Below are 10 crystals that contain indium. Their formation energy, density of states near the Fermi level and density were calculated using rMS-RPBEl as implemented in VASP 6.6.1.

```
crystal    structure  formation energy (eV/atom)  DOS within 0.2 eV of the Fermi level (states/eV per atom)  density (g/cm³)
Sc3InN         Pm-3m                       -1.09                                                       0.49            4.834
Y3InN          Pm-3m                       -1.02                                                       0.40            5.838
In4NiPd       P4/mmm                       -0.28                                                       0.43            8.306
In4NiCu       P4/mmm                       -0.10                                                       0.35            7.960
In4NiAg       P4/mmm                       -0.10                                                       0.36            7.976
In2Cu         I4/mcm                       -0.02                                                       0.37            8.265
InNi3N         Pm-3m                       -0.02                                                       0.36            8.857
InSn3          I-42d                        0.01                                                       0.42            7.168
Ga3InBSb5        R3m                        0.09                                                       0.06            5.530
Ga3InBBi5        R3m                        0.26                                                       0.17            7.254
```

In this table there is no clear relation between density and formation energy. InNi3N has the highest density in the table (8.857 g/cm³), and Sc3InN the lowest density (4.834 g/cm³).